# Tabulated elastic constant C11, mean nearest-neighbour distance and bulk modulus for crystals of space group Fm-3m

Each of the 18 crystals of space group Fm-3m in the table has been treated with PET-MAD-S 1.6 in UPET 0.3.1, and the elastic constant C11, mean nearest-neighbour distance and bulk modulus given there are the results of these calculations.

\begin{tabular}{lrrr}
\hline
crystal & C11 (GPa) & mean nearest-neighbour distance (Å) & bulk modulus (GPa) \\
\hline
BaSrSn6 & 58.79 & 3.48 & 41.0 \\
BaSrGe6 & 82.72 & 3.21 & 50.2 \\
Cs2NaSbCl6 & 43.01 & 2.89 & 20.9 \\
Li3Pb & 33.86 & 2.88 & 26.9 \\
Rb2CaZnBr6 & 43.57 & 2.88 & 26.8 \\
Cs2LiLaCl6 & 34.51 & 2.84 & 21.0 \\
InPt7 & 253.00 & 2.81 & 205.5 \\
InW3 & 251.75 & 2.80 & 244.5 \\
AlPt7 & 290.02 & 2.77 & 224.9 \\
Cs2AgAsCl6 & 49.62 & 2.77 & 30.6 \\
Li3Zn & 25.07 & 2.76 & 23.0 \\
Rh7Sn & 331.92 & 2.73 & 227.8 \\
Li3Au & 40.61 & 2.71 & 37.2 \\
Y6GaInC2 & 179.21 & 2.64 & 87.9 \\
Cs2PtCl6 & 18.26 & 2.63 & 11.4 \\
Ba2ZnWS6 & 107.61 & 2.60 & 74.3 \\
Cs2SnF6 & 43.62 & 2.26 & 17.9 \\
Ba2LaTaO6 & 257.39 & 2.24 & 123.9 \\
\hline
\end{tabular}

The bulk modulus ranges from 11.4 GPa for Cs2PtCl6 to 244.5 GPa for InW3. Broadly speaking, elastic constant C11 and bulk modulus move together: the crystals whose elastic constant C11 is higher mostly show a higher bulk modulus. Counter to this trend, the elastic constant C11 of Cs2SnF6 (43.62 GPa) is higher than that of Li3Pb (33.86 GPa), and yet the bulk modulus of Cs2SnF6 (17.9 GPa) is lower than that of Li3Pb (26.9 GPa).